The table lists the band gap and ionisation energy of 12 films that contain silicon. All values were calculated with LDA in SIESTA 5.4.2. Before the calculations, each structure was relaxed with PBE.

| crystal | crystal structure | film | band gap (eV) | ionisation energy (eV) |
|---|---|---|---|---|
| Si3Ge(010) | Imm2 | 19.3 Å, H-capped | 0.37 | 4.47 |
| Si2GeN4(010) | P2_1/m | 6.0 Å | 1.46 | 6.33 |
| Si3Sn(11-20) | R3m | 6.1 Å, H-capped | 1.40 | 4.93 |
| Si3C(11-20) | R3m | 3.4 Å | 0.75 | 5.05 |
| SiGe5(100) | I-4m2 | 8.1 Å, H-capped | 0.98 | 4.55 |
| CdSiO3(100) | C2/m | 6.7 Å | 2.20 | 7.41 |
| Si5Ge(010) | Imm2 | 11.7 Å, H-capped | 0.90 | 4.68 |
| SiC(110) | zinc blende | 15.5 Å, H-capped | 1.63 | 5.18 |
| Al4SiO8(001) | C2/m | 14.8 Å | 2.43 | 6.88 |
| SiGe4(001) | C2/m | 16.5 Å, H-capped | 0.78 | 4.64 |
| SiGe(11-20) | P3m1 | 4.0 Å, H-capped | 2.06 | 5.10 |
| ZnSiN2(11-20) | R3m | 6.2 Å | 1.52 | 5.84 |

On the whole, the ionisation energy and the band gap rise together, though not in every case. The tendency does not hold for Si2GeN4(010) and SiGe(11-20). With 6.33 eV, Si2GeN4(010) has a higher ionisation energy than SiGe(11-20) (5.10 eV), while its band gap, 1.46 eV, is smaller than that of SiGe(11-20) (2.06 eV). Here is a further case. SiGe5(100) has an ionisation energy of 4.55 eV and a band gap of 0.98 eV. Si3C(11-20) has a higher ionisation energy of 5.05 eV, yet its band gap is smaller, at 0.75 eV. In the table, 6 crystals contain germanium. Their mean ionisation energy is 4.96 eV, compared with 5.88 eV for the rest.